Calculated volume per atom and band gap of crystals of space group P1

The table below lists the volume per atom and band gap of 10 crystals of space group P1, which I calculated with PBEsol in GPAW. I have included the mean atomic mass, but it was not calculated in the same sense as the other columns. It comes from the formula alone. Calculations with PBEsol usually underestimate band gaps compared with measurement.

\begin{tabular}{lrrr}
\hline
crystal & mean atomic mass (u) & volume per atom (Å³) & band gap (eV) \\
\hline
Zn4Si2GeSnN8 & 38.8 & 11.3 & 1.87 \\
YSc2AlN4 & 32.7 & 11.4 & 0.34 \\
Si4GeC3 & 27.6 & 13.3 & 0.00 \\
Si6Ge3Sn2C & 53.0 & 20.6 & 0.00 \\
Li4Mg2Sn2SeS7 & 38.6 & 22.6 & 2.33 \\
Ge5Te2Se2S & 80.8 & 23.4 & 0.15 \\
SiSnSe2S2 & 61.5 & 26.4 & 1.64 \\
Ga2In6Te6SeS & 106.6 & 26.4 & 0.00 \\
AlGa3Te2Se2S2 & 71.3 & 26.7 & 1.68 \\
Ga4Te5Se & 99.6 & 29.7 & 0.68 \\
\hline
\end{tabular}

Of the crystals in the table, Ga4Te5Se has the largest volume per atom (29.7 Å³) and Zn4Si2GeSnN8 the smallest (11.3 Å³). If I compare two crystals from the table, the one with the larger volume per atom more often than not has the higher mean atomic mass. I would point to Si4GeC3 and Zn4Si2GeSnN8 as a case that goes against this. Although Si4GeC3 has the larger volume per atom (13.3 Å³, compared with 11.3 Å³), its mean atomic mass (27.6 u) is lower than that of Zn4Si2GeSnN8 (38.8 u). The 6 crystals that contain selenium have a mean volume per atom of 25.9 Å³, the others one of 14.2 Å³.